Computed volume per atom, band gap and density of crystals of four elements

Using CP2K 2026.2 with LDA, we calculated the volume per atom, band gap and density of 8 crystals of four elements. Here are the numbers. The mean atomic mass in the table comes straight from the formula, not from the calculations. Band gaps calculated with LDA are usually smaller than measured ones.

```
crystal,structure,volume per atom (Å³),band gap (eV),density (g/cm³),mean atomic mass (u)
Zn2SiGeAs4,Pc,21.3,0.636,5.17,66
ZnPbTeSe,R3m,31.8,0.557,6.25,120
ZnCd2Te2Se,Imm2,29.3,0.537,5.89,104
Ga3InSe3S,P3m1,24.0,0.481,5.14,74
AlGaIn2N4,Pmm2,12.7,0.376,6.26,48
Zn2Sn2TeSe3,P4/mmm,22.9,0.000,6.63,92
In2SnTe2Se2,R3m,27.0,0.000,6.68,109
ZnHgTeSe,R3m,27.6,0.000,7.10,118
```

The 5 crystals that contain tellurium have a mean band gap of 0.219 eV, compared with 0.498 eV for the others. Crystals with a larger band gap tend to have a lower density, though not in every case. For ZnPbTeSe against Ga3InSe3S it works the other way: the larger band gap belongs to ZnPbTeSe (0.557 eV against 0.481 eV), but the density of ZnPbTeSe is higher (6.25 g/cm³ against 5.14 g/cm³).